Table of maximum shift of a host atom, maximum gap near the Fermi level and outward shift of the neighbours, point defects in crystals that contain arsenic

Below are maximum shift of a host atom, maximum gap near the Fermi level and outward shift of the neighbours of 15 point defects in crystals that contain arsenic. The values come from PBE calculations run in VASP 6.6.1.

```
crystal      crystal structure                                                                 defect  max. shift of a host atom (Å)  max. gap near the Fermi level (eV)  mean outward shift of neighbours (Å)
Al3Ga2As2P3               Imm2                      Ga-on-Al antisite (site 2 of 2), cell of 30 atoms                           0.01                               1.517                                 0.007
Al5Ga2As5P2                R3m                       As-on-P antisite (site 1 of 2), cell of 42 atoms                           0.07                               1.133                                 0.066
Al3As2P                   Imm2                                     As-on-P antisite, cell of 30 atoms                           0.07                               1.474                                 0.067
Al8As5P3                    Cm                       As-on-P antisite (site 2 of 3), cell of 32 atoms                           0.07                               1.394                                 0.058
LiMgAs            half-Heusler                                    Li-on-Mg antisite, cell of 48 atoms                           0.08                               1.392                                 0.009
Al2SbAs                  P-4m2                            Al vacancy (next to 4 As), cell of 31 atoms                           0.09                               0.928                                -0.054
Al2AsP                   P-4m2                                     P-on-Al antisite, cell of 32 atoms                           0.10                               0.605                                 0.054
Al4Sb3As                 P-43m                                    As-on-Sb antisite, cell of 32 atoms                           0.15                               0.756                                -0.147
Al3InAs4                   R3m                      In-on-Al antisite (site 3 of 3), cell of 32 atoms                           0.15                               0.754                                 0.128
AlAs                     I-4m2  As vacancy, +1.5% biaxial strain in the (001) plane, cell of 31 atoms                           0.23                               0.904                                -0.206
In2AsP                   P-4m2                                     In-on-P antisite, cell of 32 atoms                           0.27                               0.217                                 0.182
Al4As3P                   Pmm2                                            P vacancy, cell of 31 atoms                           0.29                               0.702                                -0.196
Ga2AsP                    P3m1                    Ga vacancy (next to 1 As and 3 P), cell of 35 atoms                           0.35                               0.765                                -0.111
Ga4As3P                  I-42m                                            P vacancy, cell of 31 atoms                           0.45                               0.477                                -0.117
Sb2As2Te5Se                 Cm                             Te vacancy (site 3 of 5), cell of 29 atoms                           0.60                               0.222                                -0.048
```

Maximum gap near the Fermi level is largest for the Ga-on-Al antisite in Al3Ga2As2P3, at 1.517 eV, and smallest for the In-on-P antisite in In2AsP, at 0.217 eV. In most pairs of crystals, the one with the larger maximum shift of a host atom has the smaller maximum gap near the Fermi level.

The tendency does not hold for the Ga vacancy in Ga2AsP and the P-on-Al antisite in Al2AsP. Despite a larger maximum shift of a host atom (0.35 Å against 0.10 Å), the Ga vacancy in Ga2AsP has a larger maximum gap near the Fermi level, 0.765 eV against 0.605 eV. Averaged over the 10 crystals that contain aluminium, maximum gap near the Fermi level is 1.017 eV. Over the remaining crystals it is 0.615 eV.